Here 7 point defects in crystals that contain oxygen appear with their maximum atomic spin moment and gap between filled and empty levels, each computed with HSE06 using VASP. The structures come from a prior relaxation with r2SCAN+rVV10.

```
crystal	crystal structure	defect	max. spin moment of an atom (μB)	gap between filled and empty levels (eV)
NiH2O2	P-3m1	O vacancy, cell of 44 atoms	1.7	4.17
CrClO	Pmmn	O interstitial, cell of 25 atoms	2.9	3.39
HgO	P3_221	16.7% Co	2.7	1.57
CuSiO3	Pmma	Bi-doped, cell of 30 atoms	0.8	1.51
SrBi2O4	C2/m	P-doped, cell of 28 atoms	0.4	1.45
PbO	P4/nmm	In-doped, cell of 32 atoms	0.3	1.30
MoO3	Pnma	25% Ag	0.8	0.08
```

In-doped PbO shows the smallest maximum atomic spin moment, 0.3 μB, and the O interstitial in CrClO the largest, 2.9 μB. A larger gap between filled and empty levels tends to go with a larger maximum atomic spin moment. Compare P-doped SrBi2O4 with MoO3 with 25% Ag: P-doped SrBi2O4 has the larger gap between filled and empty levels (1.45 eV versus 0.08 eV) but the smaller maximum atomic spin moment (0.4 μB versus 0.8 μB).